# Computed values of mean nearest-neighbour distance and surface energy for films that contain boron

For 8 films that contain boron, the mean nearest-neighbour distance and surface energy were computed at the PET-OMat-S level with UPET. The results are collected in the table.

| crystal | crystal structure | film | mean nearest-neighbour distance (Å) | surface energy (J/m²) |
|---|---|---|---|---|
| FeB4(010) | Pnnm | 10.6 Å | 1.74 | 3.8 |
| FeNiB2(010) | P2_1/m | 4.5 Å | 1.93 | 2.8 |
| NiB(001) | Cmcm | 4.5 Å | 1.94 | 2.4 |
| CoNi3B2(110) | Fmm2 | 3.6 Å | 1.94 | 2.2 |
| FeB(110) | I4_1/amd | 4.1 Å | 1.90 | 2.1 |
| AlBN2(11-20) | R3m | 7.2 Å | 1.63 | 1.1 |
| LaNiBN(001) | P4/nmm | 7.5 Å | 1.91 | 0.7 |
| AlB2P3(11-20) | P3m1 | 3.4 Å | 1.94 | 0.7 |

A close match in the mean nearest-neighbour distance is found between FeB(110) and LaNiBN(001) (1.90 Å and 1.91 Å). Their surface energies, 2.1 J/m² and 0.7 J/m², are clearly apart. For these crystals, the surface energy cannot be judged from the mean nearest-neighbour distance, as no clear trend is seen. The mean surface energy amounts to 2.9 J/m² among the 3 crystals that contain iron and to 1.4 J/m² among the rest.